## Computed values of formation energy and maximum atomic spin moment for crystals that contain copper

For this report I calculated the formation energy and maximum atomic spin moment of 8 crystals that contain copper with r2SCAN, using VASP, and the results are collected in the table.

```
crystal        structure  formation energy (eV/atom)  max. spin moment of an atom (μB)
CuSi2SnO6           C2/c                      -2.195                             0.687
CuWO4                P-1                      -1.799                             0.685
Mn2Cu4SiGeS8          Pm                      -0.669                             4.338
K2CuCl4           P4/mmm                      -1.600                             0.528
MnCuO2            I4_122                      -1.315                             3.570
VCuBr2F             P2/m                      -1.295                             2.661
BaCuO2              Pmma                      -1.803                             0.524
FeCu3         Cu3Au type                       0.221                             3.007
```

Crystals with a larger maximum atomic spin moment mostly have a higher formation energy as well, though this is a tendency and not a strict rule. I noticed at least one case that does not fit. With 0.687 μB, the maximum atomic spin moment of CuSi2SnO6 is larger than the 0.528 μB of K2CuCl4, but the formation energy of CuSi2SnO6 is lower, at -2.195 eV/atom against -1.600 eV/atom.